## Data set: crystals of space group P-3m1 and their minimum direct gaps

Below are 8 crystals of space group P-3m1. Their minimum direct gaps were computed at the SCAN level with GPAW. The geometries used here come from an earlier relaxation with PBE. Note on the mass column: it comes from the formula alone, not from the calculations.

| crystal | mean atomic mass (u) | minimum direct gap (eV) |
|---|---|---|
| Sc2InN3 | 41 | 2.554 |
| Sc2GaN3 | 34 | 2.486 |
| Sc2AlN3 | 26 | 2.361 |
| BaMg2P2 | 50 | 2.108 |
| Mg2PbSe3 | 82 | 1.734 |
| Cs2TlPb3I9 | 149 | 1.650 |
| Mg2HgSe3 | 81 | 0.948 |
| BaCd2As2 | 102 | 0.460 |

A tendency appears when we sort by the mean atomic mass. As the mean atomic mass becomes higher, the minimum direct gap mostly becomes smaller. Sc2InN3 and Sc2AlN3 run against this tendency. Although Sc2InN3 has the higher mean atomic mass (41 u, compared with 26 u for Sc2AlN3), its minimum direct gap of 2.554 eV is larger than the 2.361 eV of Sc2AlN3. Look at Sc2AlN3 2.361 eV, Sc2GaN3 2.486 eV, Sc2InN3 2.554 eV. The crystals differ only in one element, which descends its group. The minimum direct gap increases throughout.